# Computed density, formation energy and effective hole mass of some crystals of space group I-4

The table below lists the density, formation energy and effective hole mass of 14 crystals of space group I-4, as calculated with PBEsol in VASP 6.6.1.

| crystal | density (g/cm³) | formation energy (eV/atom) | hole mass (mₑ) |
|---|---|---|---|
| InB4Sb4P | 5.98 | 0.33 | 0.24 |
| GaCu2BTe4 | 6.23 | −0.03 | 0.17 |
| Zn2GePbP4 | 5.15 | −0.08 | 0.10 |
| AlAgSiTe4 | 5.40 | −0.19 | 0.25 |
| GaIn4P5 | 4.69 | −0.24 | 0.14 |
| ZnAlGaSiAs4 | 4.60 | −0.27 | 0.17 |
| CdCu2SiSe4 | 5.48 | −0.35 | 0.16 |
| AlGaCdTe4 | 5.40 | −0.36 | 0.25 |
| NbSbS4 | 3.42 | −0.38 | 0.51 |
| CdGePbS4 | 4.54 | −0.42 | 0.91 |
| Li3TlH8N4 | 2.91 | −0.43 | 2.76 |
| GaInCdSe4 | 5.50 | −0.56 | 0.24 |
| MgCuAgSiS4 | 3.73 | −0.70 | 0.58 |
| ScTaVAlO8 | 5.99 | −2.83 | 1.50 |

The largest effective hole mass in the table belongs to Li3TlH8N4, at 2.76 mₑ, and the smallest to Zn2GePbP4, at 0.10 mₑ. By and large, the effective hole mass falls as the formation energy rises in this table, so that a higher formation energy usually means a smaller effective hole mass. An exception is InB4Sb4P: its formation energy is higher than that of GaIn4P5 (0.33 eV/atom against −0.24 eV/atom), yet its effective hole mass is larger (0.24 mₑ against 0.14 mₑ).